We calculate the work function and mean nearest-neighbour distance of 11 films that contain silver with r2SCAN in the unnamed code, and the table below gives the results.

| crystal | crystal structure | film | work function (eV) | mean nearest-neighbour distance (Å) |
|---|---|---|---|---|
| Ag2O3(110) | Fdd2 | 8.1 Å | 5.7 | 1.885 |
| Cr2CuAg3O4(10-10) | – | 10 Å, Cu at the surface | 4.6 | 2.013 |
| Ti8Ag2O5(10-11) | – | 11 Å, Ag at the surface | 4.3 | 2.093 |
| Ba2CoAg2Se2O2(100) | I4/mmm | 6.0 Å | 3.7 | 2.408 |
| LiAg(110) | CsCl type | 6.7 Å | 3.5 | 2.656 |
| BaCdAgGe2(100) | – | 9 Å, Cd at the surface | 3.5 | 2.733 |
| CuAg2Sn(100) | Pmn2_1 | 4.6 Å | 4.4 | 2.747 |
| AgAu2Pt3(100) | C2 | 9.3 Å | 5.4 | 2.760 |
| Ag6Au7(10-11) | R-3m | 13.9 Å | 4.6 | 2.763 |
| Ag8Au(100) | I4/mmm | 8.6 Å | 4.1 | 2.826 |
| ZrAg(001) | P4/nmm | 19.6 Å | 4.0 | 2.897 |

We find no clear link between mean nearest-neighbour distance and work function here. With almost equal mean nearest-neighbour distance, 2.733 Å for BaCdAgGe2(100) and 2.747 Å for CuAg2Sn(100), the two crystals still differ clearly in work function (3.5 eV and 4.4 eV).